**Calculated maximum atomic spin moment, electron affinity and ionisation energy for films that contain fluorine**

Calculated values of the maximum atomic spin moment, electron affinity and ionisation energy for 6 films that contain fluorine are collected in the table. The calculations used r2SCAN in VASP 6.6.1.

```
crystal         crystal structure    film  max. spin moment of an atom (μB)  electron affinity (eV)  ionisation energy (eV)
LiCoF4(010)                P2_1/c   7.2 Å                             3.247                   7.554                   8.449
Rb2NaCoF6(110)              Fm-3m   6.1 Å                             3.219                   5.242                   6.268
BaNiF4(010)                Cmc2_1  21.6 Å                             1.770                   4.042                   6.524
Na2CuF4(010)               P2_1/c   4.6 Å                             0.735                   3.806                   6.176
MoBiF6(10-10)                 R-3   4.9 Å                             2.571                   3.445                   5.396
Cs2TlMoF6(110)              Fm-3m   6.8 Å                             2.562                   1.531                   3.520
```

At the top of the range of electron affinity is LiCoF4(010) with 7.554 eV. At the bottom is Cs2TlMoF6(110) with 1.531 eV. In most cases, a crystal with a larger electron affinity also has a higher ionisation energy. Against this tendency, Rb2NaCoF6(110) has a larger electron affinity than BaNiF4(010) (5.242 eV against 4.042 eV) and still a lower ionisation energy (6.268 eV against 6.524 eV).